The table below lists the band gaps of 6 crystals of space group P-3m1 that contain tellurium, as I calculated them with PBEsol in SIESTA 5.4.2. The structures used here were relaxed beforehand with rev-vdW-DF2. Unlike the other columns, the mean atomic mass comes from the formula, not from the calculations.

\begin{tabular}{lrr}
\hline
crystal & band gap (eV) & mean atomic mass (u) \\
\hline
Au2Ge2Te5 & 0.0 & 131 \\
Ga2Ge2Te5 & 0.0 & 103 \\
Sc4GeTe7 & 0.4 & 95 \\
GeBi4Te7 & 0.4 & 150 \\
Sc2Ge2Te5 & 0.6 & 97 \\
WMoTe4 & 0.7 & 132 \\
\hline
\end{tabular}

There is no clear tendency linking the mean atomic mass with the band gap among these crystals.